The following values of elastic constant C33, Young's modulus, elastic constant C12 and longitudinal speed of sound were obtained from PET-OMAD-S calculations in UPET for 14 crystals that contain zinc. Whether all of these crystals can actually be made is not settled by calculations of this kind, and some exist only on paper.

| crystal | structure | C33 (GPa) | Young's modulus (GPa) | C12 (GPa) | longitudinal speed of sound (km/s) |
|---|---|---|---|---|---|
| LuZnAlC2 | P-4m2 | 336.49 | 182.71 | 76.0 | 5.7 |
| Zn3Be3Se5S | P3m1 | 153.38 | 95.82 | 48.2 | 5.1 |
| Mg2Zn3SeS4 | R3m | 112.89 | 63.70 | 47.2 | 5.2 |
| Zn3Cd3HgSe7 | R3m | 98.03 | 52.18 | 39.5 | 3.7 |
| ZnCd2TeS2 | P3m1 | 101.50 | 49.17 | 38.4 | 3.9 |
| Zn2TeSe | R3m | 100.04 | 63.74 | 36.6 | 4.0 |
| BaZn2Si2 | I4/mmm | 116.14 | 110.03 | 35.7 | 4.8 |
| Zn2SiSnBi4 | I-4 | 57.84 | 45.07 | 35.3 | 3.0 |
| CaZnSbF | P4/nmm | 61.01 | 58.79 | 35.0 | 3.9 |
| Zn2HgSe2S | I-4m2 | 83.34 | 62.64 | 33.1 | 3.9 |
| ZnInBiTe | R3m | 74.75 | 44.29 | 26.5 | 3.1 |
| CaZnAsF | P4/nmm | 86.62 | 84.83 | 24.9 | 4.7 |
| K4ZnP2 | R-3m | 42.62 | 21.44 | 11.2 | 3.8 |
| ZnPdF6 | R-3 | 91.50 | 64.13 | 3.5 | 3.8 |

On the whole, a higher Young's modulus goes together with a higher longitudinal speed of sound in this table. An exception is found in CaZnAsF and Mg2Zn3SeS4: although the Young's modulus of CaZnAsF is higher (84.83 GPa against 63.70 GPa), its longitudinal speed of sound is lower than that of Mg2Zn3SeS4 (4.7 km/s against 5.2 km/s). The tendency is also not followed by ZnPdF6 relative to ZnCd2TeS2. At 64.13 GPa, the Young's modulus of ZnPdF6 is higher than that of ZnCd2TeS2 (49.17 GPa), whereas the longitudinal speed of sound of ZnPdF6, at 3.8 km/s, is lower than that of ZnCd2TeS2, at 3.9 km/s. Although the Young's modulus of Mg2Zn3SeS4 (63.70 GPa) is close to that of ZnPdF6 (64.13 GPa), their longitudinal speed of sound differs clearly: 5.2 km/s against 3.8 km/s.